Crystals of space group Pm, calculated effective electron mass, minimum direct gap and mean nearest-neighbour distance

This record gives calculated effective electron mass, minimum direct gap and mean nearest-neighbour distance for 11 crystals of space group Pm. The calculations were run in VASP 6.6.1 with PBE. The mean atomic mass column was taken from the formula, not from the calculations.

```
crystal       electron mass (mₑ)  minimum direct gap (eV)  mean nearest-neighbour distance (Å)  mean atomic mass (u)
Mg2Al2GaInO8               0.303                    2.748                                1.942                    30
Sc4AlGa3N8                 0.350                    2.680                                1.990                    33
Zr3Si3N8                   0.856                    1.943                                1.834                    34
Ga3AlN4                    0.198                    2.217                                1.935                    37
Al2Ga6P7N                  0.151                    0.749                                2.279                    44
Zr2As3PS12                 0.840                    1.139                                2.185                    46
AlGa3In2N6                 0.095                    0.557                                1.978                    46
SiGePbN4                   0.249                    0.513                                1.838                    52
SrZrSnPbO6                 0.442                    2.728                                2.168                    60
GaIn5P6                    0.045                    0.475                                2.512                    69
Sb2As2Te5Se                0.250                    0.383                                2.834                   111
```

A larger minimum direct gap mostly went together with a lower mean atomic mass. SrZrSnPbO6 and Al2Ga6P7N went against this trend. SrZrSnPbO6 had the larger minimum direct gap of the two (2.728 eV against 0.749 eV), yet its mean atomic mass was higher: 60 u against 44 u.

Calculations of this kind did not show whether all of these crystals could be synthesised, and some were known only as hypothetical structures.